Table of calculated electron affinity, minimum direct gap and surface energy for films with (100) faces that contain oxygen

We calculated the electron affinity, minimum direct gap and surface energy of 7 films with (100) faces that contain oxygen using LDA as implemented in Quantum ESPRESSO, and the results are collected in the following table.

| crystal | crystal structure | film | electron affinity (eV) | minimum direct gap (eV) | surface energy (J/m²) |
|---|---|---|---|---|---|
| Al2O3(100) | C2/m | 11.4 Å | 2.686 | 4.6 | 0.899 |
| Zr2TeSO2(100) | P2_1 | 17.4 Å | 4.560 | 1.2 | 1.086 |
| TaAlO4(100) | I-4m2 | 7.6 Å | 4.140 | 3.3 | 1.168 |
| SnO2(100) | I4_1/amd | 8.0 Å | 5.587 | 1.6 | 1.198 |
| ZrO2(100) | P4_2/nmc | 10.7 Å | 2.591 | 3.4 | 1.502 |
| HfO2(100) | P4_2/nmc | 19.5 Å | 2.104 | 3.8 | 1.669 |
| SiGeO4(100) | Pmn2_1 | 8.3 Å | 5.808 | 1.3 | 2.527 |

A smaller minimum direct gap is mostly found in crystals whose electron affinity is larger. For Al2O3(100) and ZrO2(100) the tendency does not hold. With 2.686 eV, the electron affinity of Al2O3(100) is larger than the 2.591 eV of ZrO2(100), yet its minimum direct gap, 4.6 eV, is larger than 3.4 eV. Among the crystals in the table, Al2O3(100) has the largest minimum direct gap (4.6 eV), whereas Zr2TeSO2(100) has the smallest (1.2 eV).